For 6 crystals of space group C222_1, UPET calculations at the PET-OMat-S level give the mean nearest-neighbour distance, formation energy, density and maximum zone-centre phonon frequency without LO shift shown below.

| crystal | mean nearest-neighbour distance (Å) | formation energy (eV/atom) | density (g/cm³) | max. phonon at Γ, no LO shift (cm⁻¹) |
|---|---|---|---|---|
| K4ZnSb2 | 3.132 | -0.429 | 2.7 | 281.5 |
| YGaSb2 | 2.899 | -0.594 | 6.5 | 218.6 |
| ScGaSb2 | 2.849 | -0.432 | 6.2 | 228.2 |
| NaLiIn2Se4 | 2.631 | -0.822 | 3.9 | 307.6 |
| NaLiGa2Se4 | 2.494 | -0.847 | 3.7 | 305.4 |
| Si3GeC2 | 2.004 | 0.159 | 3.7 | 709.6 |

- As mean nearest-neighbour distance rises, maximum zone-centre phonon frequency without LO shift mostly falls.
- Against this tendency, the mean nearest-neighbour distance of K4ZnSb2 exceeds that of YGaSb2 (3.132 Å against 2.899 Å), while its maximum zone-centre phonon frequency without LO shift is higher: 281.5 cm⁻¹ against 218.6 cm⁻¹.
- Of all entries, K4ZnSb2 has the largest mean nearest-neighbour distance (3.132 Å) and Si3GeC2 the smallest (2.004 Å).